The Poisson's ratio and maximum atomic spin moment of crystals that contain cobalt, as calculated

All values in the table come from PBEsol calculations in VASP, and they cover the Poisson's ratio and maximum atomic spin moment of 6 crystals that contain cobalt.

| crystal | structure | Poisson's ratio | max. spin moment of an atom (μB) |
|---|---|---|---|
| CoPt7 | Fm-3m | 0.35 | 2.07 |
| CoPt | Pmma | 0.34 | 1.88 |
| Co5Pd | P4/mmm | 0.31 | 1.70 |
| AlCo3 | Cu3Au type | 0.39 | 1.28 |
| TaAlCo2 | P4/mmm | 0.30 | 0.68 |
| TiCoSb | half-Heusler | 0.28 | 0.09 |

Broadly speaking, a crystal with a higher Poisson's ratio also has a larger maximum atomic spin moment, but the pattern is not strict. AlCo3 and CoPt go the other way. The Poisson's ratio is 0.39 for AlCo3 and 0.34 for CoPt, so higher for AlCo3, but the maximum atomic spin moment of AlCo3 is smaller, 1.28 μB against 1.88 μB. In terms of maximum atomic spin moment, the range runs from 0.09 μB for TiCoSb up to 2.07 μB for CoPt7.